**Density and volume per atom of crystals of three elements**

For this table I ran VASP with PBEsol on 13 crystals of three elements and took their density and volume per atom from the output.

| crystal | density (g/cm³) | volume per atom (Å³) |
|---|---|---|
| GePb2S3 (P-3m1) | 6.913 | 23.35 |
| AlFeMo (I4mm) | 7.698 | 12.86 |
| TaVCo6 (P-6m2) | 11.049 | 11.00 |
| Ti3SnO8 (C2/m) | 4.990 | 10.82 |
| InSbTe2 (I4/mcm) | 6.807 | 29.99 |
| CuAsN2 (C2) | 6.018 | 11.49 |
| BaGe2O5 (P-1) | 6.086 | 12.37 |
| Mg4AlIn3 (R-3m) | 4.411 | 22.05 |
| Si8GeC3 (Pm) | 3.050 | 15.13 |
| CuPd2Sn (Heusler) | 10.844 | 15.12 |
| NaRuO2 (R-3m) | 6.125 | 10.58 |
| Fe3Ni2Pt (C2/m) | 11.372 | 11.68 |
| ZrNbN2 (P-6) | 7.381 | 11.93 |

- Fe3Ni2Pt comes out on top in density at 11.372 g/cm³, while Si8GeC3 sits at the bottom with 3.050 g/cm³.
- As far as I can tell, knowing the volume per atom of a crystal in this set tells you little about its density.
- If you take the mean atomic mass in u and divide by the volume per atom in Å³, then multiply by 1.6605, you get the density in g/cm³.
- Although CuAsN2 and Fe3Ni2Pt are about level in volume per atom, at 11.49 Å³ and 11.68 Å³, they are well apart in density, at 6.018 g/cm³ and 11.372 g/cm³.
- If I take only the 3 crystals that contain germanium, the density averages 5.350 g/cm³. The others average 7.670 g/cm³.